**Calculated distance to the site's neighbours and maximum gap near the Fermi level across point defects in crystals that contain tellurium**

We calculated the distance to the site's neighbours and maximum gap near the Fermi level of 12 point defects in crystals that contain tellurium. The method was r2SCAN+rVV10, and the program was the unnamed code. The results fill the table below.

| crystal | crystal structure | defect | mean distance to neighbours (Å) | max. gap near the Fermi level (eV) |
|---|---|---|---|---|
| CdTe | wurtzite | 5.56% Ge | 2.6249 | 0.9 |
| Te6Br2O11 | Cmcm | S-doped, cell of 38 atoms | 3.5065 | 2.1 |
| WTe2 | P6_3/mmc | Cr-doped, cell of 24 atoms | 2.6493 | 0.7 |
| GeBi2Te4 | R3m | 6.25% As | 3.0699 | 0.4 |
| W3MoTe8 | P-6m2 | 4.17% As | 2.5215 | 0.4 |
| ZnCd2Te3 | Imm2 | Ag-doped, cell of 30 atoms | 2.7514 | 1.2 |
| MoTe2 | P6_3/mmc | 2.78% Se | 2.5439 | 0.9 |
| GaCd2AgTe4 | I-42m | Zn-doped, cell of 32 atoms | 2.6296 | 1.0 |
| Mo4Te5S3 | Cm | Se-doped, cell of 24 atoms | 2.5484 | 0.7 |
| Sb2Te3 | R-3m | 7.14% Cu | 3.2145 | 0.6 |
| Ge4SnTe4S | R3m | 8.33% Br | 2.9290 | 0.5 |
| Al2GaInTeSe3 | – | Pb-doped, sheet, cell of 32 atoms | 2.8199 | 1.1 |

There is no obvious pattern between the maximum gap near the Fermi level and the distance to the site's neighbours in these data.